### Crystals of space group I4/mmm and their density of states near the Fermi level and mean nearest-neighbour distance

SIESTA 5.4.2 was used with vdW-DF-C09 for all entries. The table holds density of states near the Fermi level and mean nearest-neighbour distance. It covers 11 crystals of space group I4/mmm.

```
crystal      DOS within 0.2 eV of the Fermi level (states/eV per atom)  mean nearest-neighbour distance (Å)
PdBi2                                                             0.42                               2.9796
BaAl4                                                             0.28                               2.8462
PdAs2                                                             0.43                               2.7171
BaNi2P2                                                           0.73                               2.4580
Ba2Fe2S2OF2                                                       0.47                               2.4101
Sr2Fe2S2OF2                                                       0.55                               2.3260
K2AgF4                                                            0.40                               2.2658
Ca2Fe2S2OF2                                                       0.53                               2.2466
Cu2PdH2                                                           0.22                               1.7962
Sc2BC2                                                            0.36                               1.7892
Pd2BC2                                                            0.41                               1.7320
```

Compare the mean nearest-neighbour distance with the density of states near the Fermi level. No clear pattern appears. One element moves down its group in Ca2Fe2S2OF2 0.53 states/eV per atom, Sr2Fe2S2OF2 0.55 states/eV per atom, Ba2Fe2S2OF2 0.47 states/eV per atom. The density of states near the Fermi level rises at some steps and falls at others. BaNi2P2 and Ba2Fe2S2OF2 have nearly the same mean nearest-neighbour distance: 2.4580 Å and 2.4101 Å. Their density of states near the Fermi level differs clearly: 0.73 states/eV per atom and 0.47 states/eV per atom. BaNi2P2 has the highest density of states near the Fermi level in the table, at 0.73 states/eV per atom. Cu2PdH2 has the lowest, at 0.22 states/eV per atom.